GPAW calculations with LDA supplied the Fermi velocity and density of states near the Fermi level of the 9 crystals that contain nickel tabulated below. All structures were first relaxed with r2SCAN. Only the formula is needed for the mean atomic mass, which is therefore not a result of the calculations.

<table>
<tr><th>crystal</th><th>structure</th><th>mean Fermi velocity (×10⁵ m/s)</th><th>mean atomic mass (u)</th><th>DOS within 0.2 eV of the Fermi level (states/eV per atom)</th></tr>
<tr><td>AlNi</td><td>CsCl type</td><td>7.54</td><td>42.8</td><td>0.4</td></tr>
<tr><td>InNi2Cu</td><td>I4/mmm</td><td>6.69</td><td>73.9</td><td>0.4</td></tr>
<tr><td>Ni2CuSn</td><td>Heusler</td><td>6.28</td><td>74.9</td><td>0.5</td></tr>
<tr><td>Ni2AuSn</td><td>F-43m</td><td>5.95</td><td>108.3</td><td>0.6</td></tr>
<tr><td>Ni3Sn</td><td>I4/mmm</td><td>4.07</td><td>73.7</td><td>0.6</td></tr>
<tr><td>FeNiPt2</td><td>P3m1</td><td>3.50</td><td>126.2</td><td>1.0</td></tr>
<tr><td>YNiC2</td><td>Amm2</td><td>3.50</td><td>42.9</td><td>0.3</td></tr>
<tr><td>NiRu3</td><td>Pmm2</td><td>3.49</td><td>90.5</td><td>1.0</td></tr>
<tr><td>NiPtRu2</td><td>Pmmm</td><td>2.89</td><td>114.0</td><td>1.5</td></tr>
</table>

Between YNiC2, at 0.3 states/eV per atom, and NiPtRu2, at 1.5 states/eV per atom, lie all other densities of states near the Fermi level of the table. The mean atomic mass and the density of states near the Fermi level mostly rise together in this table. Against the trend, Ni2CuSn combines a higher mean atomic mass than Ni3Sn (74.9 u versus 73.7 u) with a lower density of states near the Fermi level (0.5 states/eV per atom versus 0.6 states/eV per atom).